## Crystals of the CsCl type: volume per atom and density

We calculated the volume per atom and density of 14 crystals of the CsCl type. The method was r2SCAN, and the program was VASP. The mean atomic mass is given for reference. It is obtained from the formula, not from the calculations.

<table>
<tr><th>crystal</th><th>volume per atom (Å³)</th><th>mean atomic mass (u)</th><th>density (g/cm³)</th></tr>
<tr><td>CuO</td><td>8.79</td><td>39.77</td><td>7.51</td></tr>
<tr><td>SiGe</td><td>16.52</td><td>50.36</td><td>5.06</td></tr>
<tr><td>LiMo</td><td>13.30</td><td>51.45</td><td>6.42</td></tr>
<tr><td>BePd</td><td>11.16</td><td>57.72</td><td>8.59</td></tr>
<tr><td>AlRh</td><td>13.20</td><td>64.95</td><td>8.17</td></tr>
<tr><td>CsH</td><td>27.84</td><td>66.96</td><td>3.99</td></tr>
<tr><td>CsC</td><td>32.65</td><td>72.46</td><td>3.69</td></tr>
<tr><td>CaIn</td><td>28.39</td><td>77.45</td><td>4.53</td></tr>
<tr><td>BaNa</td><td>52.80</td><td>80.16</td><td>2.52</td></tr>
<tr><td>CuRu</td><td>12.64</td><td>82.31</td><td>10.81</td></tr>
<tr><td>NbRu</td><td>15.80</td><td>96.99</td><td>10.19</td></tr>
<tr><td>AlIr</td><td>13.42</td><td>109.60</td><td>13.56</td></tr>
<tr><td>TlCl</td><td>28.22</td><td>119.91</td><td>7.06</td></tr>
<tr><td>SnTe</td><td>28.49</td><td>123.16</td><td>7.18</td></tr>
</table>

Of all crystals listed, AlIr has the highest density (13.56 g/cm³). BaNa has the lowest density (2.52 g/cm³). Density and volume per atom tend to move in opposite directions. Where the density is higher, the volume per atom is usually smaller. Compare AlIr with CuO. The density is 13.56 g/cm³ for AlIr and 7.51 g/cm³ for CuO. The volume per atom, however, is 13.42 Å³ for AlIr and 8.79 Å³ for CuO, so that of AlIr is larger. Density is mean atomic mass divided by volume per atom. For AlIr, the volume per atom is larger than for CuO. The mean atomic mass, however, is 109.60 u compared with 39.77 u. This is why AlIr has the higher density.